Data brief: work function, surface energy and band gap of films with (11-20) faces that contain sulfur

Below are 8 films with (11-20) faces that contain sulfur with their work function, surface energy and band gap. All values were calculated with PBEsol using GPAW.

| crystal | crystal structure | film | work function (eV) | surface energy (J/m²) | band gap (eV) |
|---|---|---|---|---|---|
| KNbS2(11-20) | P6_3/mmc | 8.5 Å | 2.74 | 1.148 | 0.00 |
| CeTiS2(11-20) | R-3m | 3.7 Å | 2.95 | 1.115 | 0.00 |
| Ba2Ag2CS(11-20) | P-6m2 | 6.4 Å | 3.11 | 0.589 | 0.00 |
| NbS(11-20) | WC type | 9.8 Å | 4.16 | 1.535 | 0.00 |
| Pb2SeS(11-20) | R-3m | 10.6 Å | 4.43 | 0.517 | 0.00 |
| PtTeS(11-20) | P3m1 | 5.8 Å | 5.13 | 0.898 | 0.00 |
| KPtS6I(11-20) | P312 | 9.2 Å | 5.19 | 0.140 | 0.00 |
| CdCuS2(11-20) | P3m1 | 3.8 Å | 5.84 | 0.375 | 0.00 |

- Where the work function is larger, the surface energy is mostly lower.
- Compare NbS(11-20) with CeTiS2(11-20): the work function is 4.16 eV against 2.95 eV, so larger for NbS(11-20), while the surface energy of NbS(11-20) is higher, 1.535 J/m² against 1.115 J/m².
- Values of surface energy range from 0.140 J/m² for KPtS6I(11-20) to 1.535 J/m² for NbS(11-20).